## Table of surface energy and mean nearest-neighbour distance for films with (111) faces

Below are 12 films with (111) faces. Their surface energy and mean nearest-neighbour distance were computed at the EAM level with LAMMPS 22 Jul 2025.

```json
[
  {"crystal": "Ag3Pt(111)", "crystal structure": "Cu3Au type", "film": "9.3 Å", "surface energy (J/m²)": 1.2, "mean nearest-neighbour distance (Å)": 2.7508},
  {"crystal": "W(111)", "crystal structure": "bcc", "film": "13.8 Å", "surface energy (J/m²)": 3.0, "mean nearest-neighbour distance (Å)": 2.6786},
  {"crystal": "Cu3Au(111)", "crystal structure": "Cu3Au type", "film": "6.6 Å", "surface energy (J/m²)": 1.3, "mean nearest-neighbour distance (Å)": 2.5734},
  {"crystal": "Ta(111)", "crystal structure": "bcc", "film": "8.5 Å", "surface energy (J/m²)": 2.5, "mean nearest-neighbour distance (Å)": 2.7259},
  {"crystal": "Nb(111)", "crystal structure": "bcc", "film": "13.2 Å", "surface energy (J/m²)": 2.5, "mean nearest-neighbour distance (Å)": 2.7320},
  {"crystal": "Au(111)", "crystal structure": "bcc", "film": "9.4 Å", "surface energy (J/m²)": 1.0, "mean nearest-neighbour distance (Å)": 2.6702},
  {"crystal": "Pd(111)", "crystal structure": "fcc", "film": "9.0 Å", "surface energy (J/m²)": 1.2, "mean nearest-neighbour distance (Å)": 2.6909},
  {"crystal": "Cu(111)", "crystal structure": "fcc", "film": "8.4 Å", "surface energy (J/m²)": 1.5, "mean nearest-neighbour distance (Å)": 2.5391},
  {"crystal": "Fe(111)", "crystal structure": "bcc", "film": "9.0 Å", "surface energy (J/m²)": 2.0, "mean nearest-neighbour distance (Å)": 2.4500},
  {"crystal": "Al2Pt(111)", "crystal structure": "antifluorite", "film": "13.6 Å", "surface energy (J/m²)": 1.0, "mean nearest-neighbour distance (Å)": 2.5349},
  {"crystal": "TaAg3(111)", "crystal structure": "Cu3Au type", "film": "9.6 Å", "surface energy (J/m²)": 0.8, "mean nearest-neighbour distance (Å)": 2.7271},
  {"crystal": "NiAg3(111)", "crystal structure": "Cu3Au type", "film": "11.3 Å", "surface energy (J/m²)": 1.0, "mean nearest-neighbour distance (Å)": 2.7485}
]
```

We look for a trend between the mean nearest-neighbour distance and the surface energy. This table shows none. The mean surface energy depends on the group. It is 1.0 J/m² for the 3 crystals that contain silver. It is 1.8 J/m² for those that do not. For Nb(111) and TaAg3(111), the mean nearest-neighbour distance is almost the same, at 2.7320 Å and 2.7271 Å. The surface energy is clearly different. It is 2.5 J/m² for Nb(111) and 0.8 J/m² for TaAg3(111).